Calculated mean nearest-neighbour distance, transverse speed of sound and Poisson's ratio of crystals of space group P4/mmm

Below are PBEsol values of mean nearest-neighbour distance, transverse speed of sound and Poisson's ratio for 8 crystals of space group P4/mmm, all calculated with the unnamed code.

\begin{tabular}{lrrr}
\hline
crystal & mean nearest-neighbour distance (Å) & transverse speed of sound (km/s) & Poisson's ratio \\
\hline
AuPd & 2.809 & 1.74 & 0.3821 \\
TiTaAl2 & 2.807 & 3.11 & 0.2872 \\
HfMoSi4 & 2.627 & 4.26 & 0.1956 \\
Al2CuRu3 & 2.559 & 3.45 & 0.2958 \\
YScN2 & 2.337 & 5.19 & 0.1978 \\
BaNaZr2O6 & 2.249 & 3.71 & 0.3008 \\
Hf2SnPbO6 & 2.225 & 3.04 & 0.2902 \\
SrSn2PbO6 & 2.198 & 3.41 & 0.2627 \\
\hline
\end{tabular}

The mean nearest-neighbour distance is largest for AuPd, at 2.809 Å, and smallest for SrSn2PbO6, at 2.198 Å. Within these crystals, the mean nearest-neighbour distance gives little guide to the transverse speed of sound.

The calculations say nothing about whether every one of these crystals can be made. Some are purely hypothetical.